**Computed electron affinity, minimum direct gap and ionisation energy for films with (010) faces**

For this numerical experiment the electron affinity, minimum direct gap and ionisation energy of 7 films with (010) faces were calculated with PBE0, using the unnamed code, and the results are collected in the following table. Before these calculations, the crystal structures had been relaxed with PBE.

```
crystal	crystal structure	film	electron affinity (eV)	minimum direct gap (eV)	ionisation energy (eV)
ScAl2InO6(010)	P2_1/c	10.3 Å	3.564	4.0	7.53
ScAl3Ga2N6(010)	C2/m	13.4 Å	3.694	2.2	5.89
YSc2N3(010)	C2/m	9.9 Å	1.435	2.4	3.69
ZrTi3O8(010)	Cmmm	10.0 Å	4.816	3.8	8.58
SiGeSn(010)	Cm	6.3 Å, H-capped	2.694	2.9	5.49
Al2Ga3SbAs4(010)	Imm2	8.3 Å	3.453	2.3	5.58
ZnCd3O4(010)	C2/m	4.9 Å	4.168	1.7	5.83
```

Within the table, ZrTi3O8(010) has the largest electron affinity, at 4.816 eV, while YSc2N3(010) has the smallest, at 1.435 eV. On the whole, the ionisation energy is higher where the electron affinity is larger, even if not every pair of crystals follows this pattern. Not all crystals follow the trend, as ZnCd3O4(010) and ScAl2InO6(010) show. The electron affinity is larger for ZnCd3O4(010) (4.168 eV versus 3.564 eV), but the ionisation energy of ZnCd3O4(010), 5.83 eV, is lower than that of ScAl2InO6(010), 7.53 eV. The mean electron affinity amounts to 4.183 eV among the 3 crystals that contain oxygen and to 2.819 eV among the remaining ones.